Listed below are 8 films that contain molybdenum together with their work function and density of states near the Fermi level. These quantities were computed at the WC level, and GPAW was used for all calculations. The atomic positions and cell parameters had been optimized with PBE before these calculations were performed.

| crystal | crystal structure | film | work function (eV) | DOS within 0.2 eV of the Fermi level (states/eV per atom) |
|---|---|---|---|---|
| NbMo(100) | Cmmm | 6.5 Å | 3.81 | 1.94 |
| Ti4Ni3Mo2(111) | – | 10 Å, Mo at the surface | 4.58 | 1.47 |
| MoSi2(001) | I4/mmm | 3.9 Å | 4.46 | 1.14 |
| WMoSi4(100) | C2/m | 3.9 Å | 4.50 | 1.13 |
| IrMo(100) | Pmma | 13.4 Å | 4.87 | 0.78 |
| MoSiGe(110) | I4mm | 6.9 Å | 4.30 | 0.74 |
| MoP2(010) | Cmc2_1 | 5.6 Å | 4.95 | 0.59 |
| W2MoSi4Ge2(010) | Imm2 | 19.6 Å | 4.90 | 0.40 |

The lowest density of states near the Fermi level is obtained for W2MoSi4Ge2(010), with 0.40 states/eV per atom, and the highest for NbMo(100), with 1.94 states/eV per atom. Crystals with a larger work function tend to have a lower density of states near the Fermi level. This tendency does not hold for Ti4Ni3Mo2(111) and MoSiGe(110). Although Ti4Ni3Mo2(111) has the larger work function of the two (4.58 eV against 4.30 eV), its density of states near the Fermi level, 1.47 states/eV per atom, is higher than that of MoSiGe(110), 0.74 states/eV per atom.